Calculations with LAK in VASP 6.6.1 provided the band gap and ionisation energy of the 11 films that contain aluminium listed here. The geometries were taken from an earlier relaxation with r2SCAN.

```
crystal,crystal structure,film,band gap (eV),ionisation energy (eV)
AlPO4(110),C222_1,5.1 Å,6.6,8.9
TaAlO4(110),I4_1md,6.9 Å,4.1,8.4
Al4GeO8(001),C2/m,15.1 Å,2.9,6.9
Al2GaIn2P5(11-20),R3m,8.0 Å,2.0,5.9
AlN(110),zinc blende,7.8 Å,2.9,5.7
AlAs(10-10),wurtzite,13.9 Å,2.1,5.6
Al2PN(11-20),R3m,5.2 Å,1.4,5.5
AlSb(11-20),wurtzite,4.4 Å,1.8,5.5
Al5SbAs2P2(010),Imm2,8.1 Å,1.1,5.1
ScAl5N6(010),C2/m,13.2 Å,1.4,4.8
Sc2AlN3(001),C2/m,17.7 Å,1.2,3.8
```

The band gap ranges from 1.1 eV for Al5SbAs2P2(010) to 6.6 eV for AlPO4(110). The band gap and the ionisation energy tend to rise together: a larger band gap usually comes with a higher ionisation energy. AlN(110) does not follow this tendency: its band gap is larger than that of Al2GaIn2P5(11-20) (2.9 eV compared with 2.0 eV), yet its ionisation energy is lower (5.7 eV compared with 5.9 eV). The 3 crystals that contain oxygen have a mean band gap of 4.5 eV. For the others, the mean is 1.7 eV.